### Calculated density of states near the Fermi level and surface energy of films with (101) faces that contain nickel

We calculated the density of states near the Fermi level and surface energy of 8 films with (101) faces that contain nickel with PBE. The calculations used SIESTA. The table gives the results.

| crystal | crystal structure | film | DOS within 0.2 eV of the Fermi level (states/eV per atom) | surface energy (J/m²) |
|---|---|---|---|---|
| KNi2S2(101) | I4/mmm | 11.0 Å | 0.96 | 0.4 |
| SrNi2As2(101) | I4/mmm | 7.7 Å | 0.70 | 0.8 |
| NiRuSi4(101) | P4/mmm | 12.8 Å | 0.32 | 1.1 |
| Zr2Ni(101) | I4/mcm | 6.1 Å | 1.24 | 1.9 |
| NiPt(101) | P4/mmm | 17.4 Å | 1.53 | 2.0 |
| Zn2AlNi3(101) | P4/mmm | 10.7 Å | 0.50 | 2.2 |
| FeNi(101) | P4/mmm | 12.3 Å | 0.80 | 2.5 |
| Ta2Ni(101) | I4/mcm | 9.6 Å | 1.09 | 3.0 |

For density of states near the Fermi level, NiPt(101) stands at the top with 1.53 states/eV per atom. NiRuSi4(101) stands at the bottom with 0.32 states/eV per atom. Here, knowing the surface energy says little about the density of states near the Fermi level.